This table lists substitution energy and change in volume per atom for 12 arsenic-doped crystals. All values were calculated with PBEsol in GPAW.

| crystal | crystal structure | defect | substitution energy (eV) | change in volume (%) |
|---|---|---|---|---|
| Si2GeC | P3m1 | As-doped, cell of 32 atoms | −0.49 | 4.80 |
| SrSi2 | P4_332 | As-doped, cell of 24 atoms | −0.09 | 1.09 |
| Ta6GeSn | Pm-3 | As-doped, cell of 32 atoms | −0.07 | −0.12 |
| Ge | R-3 | As-doped, cell of 32 atoms | 0.21 | 0.67 |
| Ge4Sn | R3m | As-doped, cell of 30 atoms | 0.29 | −0.66 |
| Si7C | R3 | As-doped, cell of 32 atoms | 0.38 | 0.77 |
| Si3Ge5 | P3m1 | As-doped, cell of 32 atoms | 0.42 | 0.41 |
| Si4Ge5Sn | Imm2 | As-doped, cell of 30 atoms | 0.61 | 0.06 |
| SiSn | zinc blende | As-doped, cell of 32 atoms | 0.64 | −0.68 |
| NbP | I4_1md | As-doped, cell of 36 atoms | 0.80 | 0.56 |
| Pb4Se3S | P4/mmm | As-doped, cell of 32 atoms | 1.51 | −0.34 |
| PbSe | rock salt | As-doped, cell of 32 atoms | 1.54 | −0.78 |

The change in volume per atom ranges from −0.78 % for As-doped PbSe to 4.80 % for As-doped Si2GeC. A higher substitution energy tends to go with a smaller change in volume per atom. As-doped NbP and As-doped Ge4Sn run against this tendency. The substitution energy of As-doped NbP is higher, at 0.80 eV against 0.29 eV. Yet its change in volume per atom is larger, at 0.56 % against −0.66 %.